### Bulk modulus, volume per atom and shear modulus of crystals that contain rubidium

The table lists the bulk modulus, volume per atom and shear modulus of 17 crystals that contain rubidium, calculated with PBEsol in VASP 6.6.1.

```json
[
  {"crystal": "Rb4I3Br (Pm-3m)", "bulk modulus (GPa)": 12, "volume per atom (Å³)": 46.754, "shear modulus (GPa)": 5.6},
  {"crystal": "RbI (CsCl type)", "bulk modulus (GPa)": 14, "volume per atom (Å³)": 41.325, "shear modulus (GPa)": 7.8},
  {"crystal": "Rb2Au6P2IBr (P3m1)", "bulk modulus (GPa)": 14, "volume per atom (Å³)": 29.659, "shear modulus (GPa)": 8.0},
  {"crystal": "CsRbTeSe4 (Cm)", "bulk modulus (GPa)": 16, "volume per atom (Å³)": 32.939, "shear modulus (GPa)": 9.1},
  {"crystal": "RbClO3 (R3m)", "bulk modulus (GPa)": 17, "volume per atom (Å³)": 17.265, "shear modulus (GPa)": 9.9},
  {"crystal": "Rb3KCl4 (Pm-3m)", "bulk modulus (GPa)": 17, "volume per atom (Å³)": 34.025, "shear modulus (GPa)": 8.7},
  {"crystal": "RbClF2 (R-3m)", "bulk modulus (GPa)": 22, "volume per atom (Å³)": 18.959, "shear modulus (GPa)": 10.3},
  {"crystal": "RbO2 (I4/mmm)", "bulk modulus (GPa)": 26, "volume per atom (Å³)": 18.817, "shear modulus (GPa)": 7.5},
  {"crystal": "RbYTeO (Pmm2)", "bulk modulus (GPa)": 29, "volume per atom (Å³)": 32.614, "shear modulus (GPa)": 9.3},
  {"crystal": "RbYTe2 (R-3m)", "bulk modulus (GPa)": 30, "volume per atom (Å³)": 35.998, "shear modulus (GPa)": 17.7},
  {"crystal": "RbKF2 (P4/mmm)", "bulk modulus (GPa)": 31, "volume per atom (Å³)": 20.528, "shear modulus (GPa)": 16.1},
  {"crystal": "Cs3RbF4 (Im-3m)", "bulk modulus (GPa)": 32, "volume per atom (Å³)": 22.236, "shear modulus (GPa)": 11.9},
  {"crystal": "RbK2TaO8 (I-4)", "bulk modulus (GPa)": 34, "volume per atom (Å³)": 15.475, "shear modulus (GPa)": 15.1},
  {"crystal": "Rb2NaInF6 (Fm-3m)", "bulk modulus (GPa)": 41, "volume per atom (Å³)": 16.351, "shear modulus (GPa)": 22.9},
  {"crystal": "RbYF4 (R-3m)", "bulk modulus (GPa)": 55, "volume per atom (Å³)": 16.692, "shear modulus (GPa)": 27.0},
  {"crystal": "RbCuF3 (cubic perovskite)", "bulk modulus (GPa)": 83, "volume per atom (Å³)": 13.364, "shear modulus (GPa)": 35.8},
  {"crystal": "RbLiTa2O6 (Fm-3m)", "bulk modulus (GPa)": 205, "volume per atom (Å³)": 12.630, "shear modulus (GPa)": 122.5}
]
```

- There is a tendency for the bulk modulus to be lower where the volume per atom is larger.
- One counterexample is RbYTe2, whose volume per atom of 35.998 Å³ is larger than that of RbClO3 (17.265 Å³), although its bulk modulus, 30 GPa, is higher than the 17 GPa of RbClO3.
- Rb3KCl4 and Rb2Au6P2IBr also go against the trend. Rb3KCl4 has the larger volume per atom of the two, 34.025 Å³ against 29.659 Å³, and still its bulk modulus is higher, with 17 GPa for Rb3KCl4 and 14 GPa for Rb2Au6P2IBr.
- The volume per atom ranges from 12.630 Å³ for RbLiTa2O6 to 46.754 Å³ for Rb4I3Br.
- The 3 crystals that contain iodine have a mean volume per atom of 39.246 Å³, compared with 21.992 Å³ for the others.